### Films with (10-10) faces: band gap, ionisation energy and electron affinity

For 7 films with (10-10) faces, we calculated the band gap, ionisation energy and electron affinity with r2SCAN+rVV10 as implemented in VASP. Structural relaxation was carried out earlier with a separate method, r2SCAN.

```
crystal           crystal structure              film  band gap (eV)  ionisation energy (eV)  electron affinity (eV)
ScAl2GaO6(10-10)              P-3m1            10.9 Å           2.96                    6.26                   3.300
Mg4PBr5(10-10)                P-62m            13.6 Å           2.85                    5.79                   2.944
CdTe(10-10)                wurtzite            11.9 Å           1.63                    5.56                   3.928
HgSe(10-10)                  P3_121             9.8 Å           1.49                    6.09                   4.597
InAs(10-10)                wurtzite            11.2 Å           0.85                    5.12                   4.263
SiGe(10-10)                  P6_3mc  13.6 Å, H-capped           0.79                    4.47                   3.673
GaSb(10-10)                wurtzite            15.2 Å           0.61                    4.64                   4.032
```

The ionisation energy mostly increases with the band gap, so a larger band gap usually means a higher ionisation energy. A departure from this pattern appears for Mg4PBr5(10-10) and HgSe(10-10). The band gap is larger for Mg4PBr5(10-10) (2.85 eV) than for HgSe(10-10) (1.49 eV), yet the ionisation energy is lower for Mg4PBr5(10-10) (5.79 eV) than for HgSe(10-10) (6.09 eV).